Calculated band gap, density of states near the Fermi level and mean nearest-neighbour distance of crystals that contain sulfur

Below are band gap, density of states near the Fermi level and mean nearest-neighbour distance of 10 crystals that contain sulfur. All values were calculated with PBEsol in VASP 6.6.1.

\begin{tabular}{lrrrr}
\hline
crystal & structure & band gap (eV) & DOS within 0.2 eV of the Fermi level (states/eV per atom) & mean nearest-neighbour distance (Å) \\
\hline
In4S & P-42\_1c & 0.00 & 0.4 & 2.86 \\
Cs2CoS2 & Ibam & 0.00 & 0.7 & 2.70 \\
Cd4PbS5 & I4/mmm & 0.00 & 0.1 & 2.68 \\
Sc2GeS & R-3m & 0.00 & 0.3 & 2.64 \\
Zn2Cd2TeS3 & Pmmm & 0.00 & 0.2 & 2.63 \\
AuSbS2 & R3m & 0.00 & 0.2 & 2.55 \\
LiSbS2 & Pmmm & 0.00 & 0.4 & 2.45 \\
Ga2GeS4 & I-4m2 & 0.00 & 0.2 & 2.40 \\
NaNiS2 & C2/c & 0.00 & 0.6 & 2.34 \\
TaS4 & P4/mcc & 0.00 & 0.2 & 2.25 \\
\hline
\end{tabular}

Mean nearest-neighbour distance ranges from 2.25 Å for TaS4 to 2.86 Å for In4S. Here the density of states near the Fermi level says little about the mean nearest-neighbour distance. PBEsol tends to give band gaps smaller than those measured.